Lattice parameter a and longitudinal speed of sound of crystals with the spinel structure

Values: lattice parameter a and longitudinal speed of sound of 13 crystals with the spinel structure, obtained from r2SCAN calculations run in VASP 6.6.1.

```
crystal	a (Å)	longitudinal speed of sound (km/s)
Zr2SiN4	8.71	8.98
Al2CdSe4	10.86	4.71
Hf2SiN4	8.62	7.20
Mg2SiO4	8.05	10.18
MgGa2O4	8.35	7.63
Cr2CdSe4	10.81	4.45
Y2CdSe4	11.73	4.12
Cd2SnO4	9.22	5.42
Ge2SiN4	8.06	9.81
In2CdSe4	11.45	3.83
HgAl2Se4	10.89	4.29
SiSn2N4	8.61	8.12
Mg2SnO4	8.57	7.28
```

At the extremes of longitudinal speed of sound stand Mg2SiO4 with 10.18 km/s and In2CdSe4 with 3.83 km/s. The lattice parameter a mostly falls as the longitudinal speed of sound rises: a higher longitudinal speed of sound tends to come with a smaller lattice parameter a. The trend fails for Zr2SiN4 against Mg2SnO4. With the higher longitudinal speed of sound (8.98 km/s against 7.28 km/s), Zr2SiN4 has the larger lattice parameter a (8.71 Å against 8.57 Å). Mean longitudinal speed of sound: 4.28 km/s for the 5 crystals that contain selenium, 8.08 km/s for the rest.